Below are 6 crystals of two elements with their degrees of spin polarisation near the Fermi level, as calculated in SIESTA with LDA. These calculations start from structures that had already been relaxed with PBEsol. Keep in mind that the mean atomic mass is worked out from the formula alone.

```json
[
  {"crystal": "Co4N", "structure": "Pm-3m", "mean atomic mass (u)": 50, "degree of spin polarisation (%)": 79.39},
  {"crystal": "Mn4N", "structure": "Pm-3m", "mean atomic mass (u)": 47, "degree of spin polarisation (%)": 61.41},
  {"crystal": "Ni4N", "structure": "Pm-3m", "mean atomic mass (u)": 50, "degree of spin polarisation (%)": 41.91},
  {"crystal": "MoO2", "structure": "rutile", "mean atomic mass (u)": 43, "degree of spin polarisation (%)": 39.03},
  {"crystal": "MnO2", "structure": "rutile", "mean atomic mass (u)": 29, "degree of spin polarisation (%)": 13.67},
  {"crystal": "Co3Se4", "structure": "C2/m", "mean atomic mass (u)": 70, "degree of spin polarisation (%)": 9.15}
]
```

Of all crystals in the table, Co4N has the highest degree of spin polarisation near the Fermi level (79.39 %) and Co3Se4 the lowest degree of spin polarisation near the Fermi level (9.15 %). There is no clear pattern linking the mean atomic mass to the degree of spin polarisation near the Fermi level in this table. Looking at the 3 crystals that contain nitrogen, their degree of spin polarisation near the Fermi level averages 60.90 %. The other crystals average 20.62 %.